**Maximum shift of a host atom and outward shift of the neighbours of point defects in crystals that contain aluminium**

Here you find calculated maximum shift of a host atom and outward shift of the neighbours for 14 point defects in crystals that contain aluminium. The method is PBEsol, and the program is VASP.

```
crystal       crystal structure                                                defect  max. shift of a host atom (Å)  mean outward shift of neighbours (Å)
Al3Ga2Sb2As3                R3m            As vacancy (site 3 of 3), cell of 29 atoms                           1.06                                  -0.4
Al3Ga2As5                   R3m            Al vacancy (site 2 of 3), cell of 29 atoms                           0.31                                  -0.3
AlGa6As7                    R3m            As vacancy (site 6 of 7), cell of 41 atoms                           0.56                                  -0.3
Al2PN                       R3m      P-on-Al antisite (4-fold site), cell of 28 atoms                           0.22                                  -0.2
Al5GaSb2P4                   Cm           Sb vacancy (next to 4 Al), cell of 23 atoms                           0.83                                  -0.2
AlGaIn2As4                  R3m  As vacancy (next to 1 Ga and 3 In), cell of 31 atoms                           0.33                                  -0.2
ScAlIn2N4                  C2/m                   Al-on-In antisite, cell of 32 atoms                           0.30                                  -0.1
Zn2Al3GaO8                 R-3m   O vacancy (next to 3 Al and 1 Zn), cell of 27 atoms                           0.40                                  -0.1
MgZnAl4O8                 F-43m   O vacancy (next to 3 Al and 1 Mg), cell of 27 atoms                           0.19                                  -0.1
Al6AsP5                    P3m1            Al vacancy (site 1 of 6), cell of 47 atoms                           0.10                                   0.0
TaAl                     P4/mmm                   Al-on-Ta antisite, cell of 32 atoms                           0.06                                   0.0
Al2AsP                    P-4m2                    As-on-P antisite, cell of 32 atoms                           0.06                                   0.1
Al2GaIn3N6                 P3m1            In vacancy (site 3 of 3), cell of 35 atoms                           0.19                                   0.1
ZnAl4CdO8                 F-43m                   Cd-on-Al antisite, cell of 28 atoms                           0.31                                   0.2
```

7 crystals in the table contain gallium. Their mean maximum shift of a host atom is 0.53 Å. For the others, the mean is 0.18 Å. Compare the outward shift of the neighbours and maximum shift of a host atom columns. Mostly, where the outward shift of the neighbours is larger, the maximum shift of a host atom is smaller. Take the Cd-on-Al antisite in ZnAl4CdO8 and the O vacancy in MgZnAl4O8. The outward shift of the neighbours of the Cd-on-Al antisite in ZnAl4CdO8 is larger (0.2 Å vs. -0.1 Å), but its maximum shift of a host atom is larger (0.31 Å vs. 0.19 Å). This goes against the trend. The O vacancy in Zn2Al3GaO8 and the P-on-Al antisite in Al2PN are also an exception. The O vacancy in Zn2Al3GaO8 has the larger outward shift of the neighbours (-0.1 Å against -0.2 Å). But its maximum shift of a host atom is larger: 0.40 Å against 0.22 Å.